Density and volume per atom for a set of crystals of space group I4/mcm

The table below lists the density and volume per atom of 13 crystals of space group I4/mcm, as calculated with SevenNet-0 in SevenNet.

| crystal | density (g/cm³) | volume per atom (Å³) |
|---|---|---|
| CuAu2 | 15.516 | 16.320 |
| Ta2Be | 13.623 | 15.070 |
| Hf2Co | 12.880 | 17.874 |
| Tl2Au | 12.495 | 26.833 |
| Hf2Ge | 12.226 | 19.450 |
| Hf2Si | 11.352 | 18.775 |
| CoMo2 | 9.771 | 14.210 |
| LuAlO3 | 8.314 | 9.985 |
| LaLuO3 | 8.211 | 14.637 |
| InTe | 5.927 | 33.956 |
| LaScO3 | 5.736 | 13.425 |
| Ba3TiO5 | 5.424 | 18.363 |
| SrS2 | 3.444 | 24.390 |

CuAu2 stands at the upper end of the range, with a density of 15.516 g/cm³, and SrS2 at the lower end, with 3.444 g/cm³. The density and the volume per atom show no discernible correlation here. For any crystal, dividing the mean atomic mass by the volume per atom yields the density. In units of u and Å³, the result is multiplied by 1.6605 to express it in g/cm³. The mean density is 6.921 g/cm³ among the 4 crystals that contain oxygen and 10.804 g/cm³ among those that do not.